## Computed density and volume per atom for crystals of space group P6_3/mcm that contain tin

The table lists the density and volume per atom of 6 crystals of space group P6_3/mcm that contain tin, calculated with PBE in VASP 6.6.1. The mean atomic mass was obtained from the formula of each crystal, not calculated.

```
crystal,mean atomic mass (u),density (g/cm³),volume per atom (Å³)
La5Sn3,131,6.32,34.5
Ta3SnTe6,143,7.97,29.8
Ta3SnSe6,114,7.74,24.4
Ta3SnS6,85,6.60,21.5
Ti5Sn3,74,6.43,19.2
Ta3SnO6,76,8.70,14.5
```

The volume per atom is largest for La5Sn3, at 34.5 Å³, and smallest for Ta3SnO6, at 14.5 Å³. Across the table, a higher mean atomic mass and a larger volume per atom generally occur together.

Exceptions exist. One is Ta3SnTe6, whose mean atomic mass of 143 u is higher than the 131 u of La5Sn3, while its volume per atom of 29.8 Å³ is smaller than the 34.5 Å³ of La5Sn3. Going down the group, the volume per atom rises at each step: Ta3SnO6 14.5 Å³, Ta3SnS6 21.5 Å³, Ta3SnSe6 24.4 Å³, Ta3SnTe6 29.8 Å³.